Net spin moment per atom and lattice parameter c across a set of crystals of space group P-6 that contain phosphorus

Each row of the table is one of 9 crystals of space group P-6 that contain phosphorus, and the columns give the net spin moment per atom and lattice parameter c. These values were obtained by calculation with PBE+U in VASP.

```
crystal,net moment per atom (μB),c (Å)
Eu2Ni12SiP6,0.00,3.708
Gd2Ni12P7,0.00,3.704
Eu2Ni12P7,0.00,3.709
Eu2Ni9Cu3P7,0.00,3.771
GdZrCo12P7,0.08,3.572
Eu2Mn12P7,0.20,3.626
Gd2Fe12P7,0.70,3.657
Eu2Co12P7,0.84,3.593
Gd2Co12P7,0.91,3.598
```

As a rough rule, crystals with a larger net spin moment per atom tend to have a smaller lattice parameter c. Gd2Fe12P7 and GdZrCo12P7 run against this tendency. Gd2Fe12P7 has the larger net spin moment per atom of the two (0.70 μB and 0.08 μB), while its lattice parameter c is larger (3.657 Å and 3.572 Å). A mean lattice parameter c of 3.723 Å for the 4 crystals that contain nickel stands against 3.609 Å for all the others. For lattice parameter c, the table runs from 3.572 Å for GdZrCo12P7 up to 3.771 Å for Eu2Ni9Cu3P7.